### The calculated minimum direct gaps of a set of crystals of space group P4/mmm

Using r2SCAN in GPAW, we calculated the minimum direct gaps of 8 crystals of space group P4/mmm, and the results are collected in the table below. The mean atomic mass in the table is not a calculated result, but follows directly from each formula.

```
crystal     minimum direct gap (eV)  mean atomic mass (u)
CsRbSn2Br6                    0.660                    94
Ba2Sn3PbO9                    2.405                    65
Sr3Hf2SnO9                    4.146                    59
Sr2HfSnO6                     3.852                    57
Sr3HfSn2O9                    3.139                    55
LaSc2BiO6                     2.314                    53
KZr2BiO6                      3.085                    53
K3TaV2O9                      0.880                    36
```

In this table, the minimum direct gap does not rise or fall in any consistent way with the mean atomic mass. Sr3Hf2SnO9 has the largest minimum direct gap in the table, 4.146 eV, and CsRbSn2Br6 the smallest minimum direct gap, 0.660 eV. A mean minimum direct gap of 3.712 eV for the 3 crystals that contain strontium compares with 1.869 eV for all the others.